Computed distance to the site's neighbours and substitution energy for a set of indium-doped crystals

Table 1 gives calculated values of distance to the site's neighbours and substitution energy for 10 indium-doped crystals. The calculations used PET-OMat-S and were run in UPET 0.3.1.

| crystal | crystal structure | defect | mean distance to neighbours (Å) | substitution energy (eV) |
|---|---|---|---|---|
| ZrHfO4 | Cmmm | In-doped, cell of 24 atoms | 2.19 | 7.52 |
| Hf3N4 | Fd-3m | In-doped, cell of 28 atoms | 2.18 | 5.05 |
| Mg2SiSnN4 | I-4 | In-doped, +3% biaxial strain in the (001) plane, cell of 32 atoms | 2.14 | 4.83 |
| MgCN2 | R-3m | In-doped, cell of 64 atoms | 2.27 | 2.89 |
| ScTe | NiAs type | In-doped, cell of 36 atoms | 3.11 | 1.94 |
| Pt3IrSi4 | Pm | In-doped, cell of 32 atoms | 2.73 | 1.21 |
| Na2ZnGeO4 | C2/m | In-doped, cell of 32 atoms | 2.19 | 1.04 |
| Cd5Te4S | R3m | In-doped, cell of 30 atoms | 2.86 | 0.47 |
| Mg3Pb3SeS5 | P3m1 | In-doped, cell of 48 atoms | 2.92 | 0.37 |
| ZnHgSn2Sb4 | I-4 | In-doped, cell of 32 atoms | 2.86 | -0.03 |

- In-doped ScTe shows the largest distance to the site's neighbours in the table, with 3.11 Å. In-doped Mg2SiSnN4 lies at the other end, with 2.14 Å.
- In most cases, a higher substitution energy goes with a smaller distance to the site's neighbours.
- A counterexample is found in In-doped ScTe and In-doped Cd5Te4S. With 1.94 eV against 0.47 eV, In-doped ScTe has the higher substitution energy. With 3.11 Å against 2.86 Å, its distance to the site's neighbours is still larger than that of In-doped Cd5Te4S.
- The 3 crystals that contain nitrogen have a mean distance to the site's neighbours of 2.20 Å. The remaining crystals average 2.69 Å.

The defect energies assume exchange of atoms with the pure elements. The defects themselves are neutral.